Set out below are the maximum zone-centre phonon frequency without LO shift, minimum optical phonon frequency, lattice parameter c and bulk modulus of 11 crystals with the wurtzite structure. Every value was calculated with MACE, using MACE-MPA-0.

| crystal | max. phonon at Γ, no LO shift (cm⁻¹) | min. optical phonon at Γ (cm⁻¹) | c (Å) | bulk modulus (GPa) |
|---|---|---|---|---|
| AlN | 722.5 | 222 | 5.03 | 175.6 |
| GaN | 652.0 | 136 | 5.25 | 155.2 |
| InN | 550.2 | 91 | 5.79 | 112.7 |
| AlP | 397.4 | 109 | 6.38 | 91.9 |
| AcN | 352.2 | 61 | 6.37 | 56.6 |
| GaP | 348.5 | 84 | 6.39 | 81.0 |
| InP | 318.6 | 59 | 6.92 | 65.1 |
| MgS | 315.3 | 94 | 6.48 | 54.7 |
| CdS | 274.1 | 40 | 6.88 | 51.1 |
| InAs | 206.1 | 47 | 7.18 | 52.6 |
| InSb | 173.0 | 35 | 7.61 | 39.5 |

At 7.61 Å, the lattice parameter c of InSb is the largest in the table, whereas that of AlN, at 5.03 Å, is the smallest. There is a general tendency for the lattice parameter c to be smaller in those crystals whose maximum zone-centre phonon frequency without LO shift is higher. Compare AlP with AcN. With 397.4 cm⁻¹ against 352.2 cm⁻¹, AlP has a higher maximum zone-centre phonon frequency without LO shift, yet its lattice parameter c of 6.38 Å is larger than the 6.37 Å of AcN. A steady rise in lattice parameter c is seen in the series AlN 5.03 Å, GaN 5.25 Å, InN 5.79 Å, where only one element changes, moving down its group. A mean lattice parameter c of 5.61 Å is found for the 4 crystals that contain nitrogen, and one of 6.83 Å for the remaining crystals.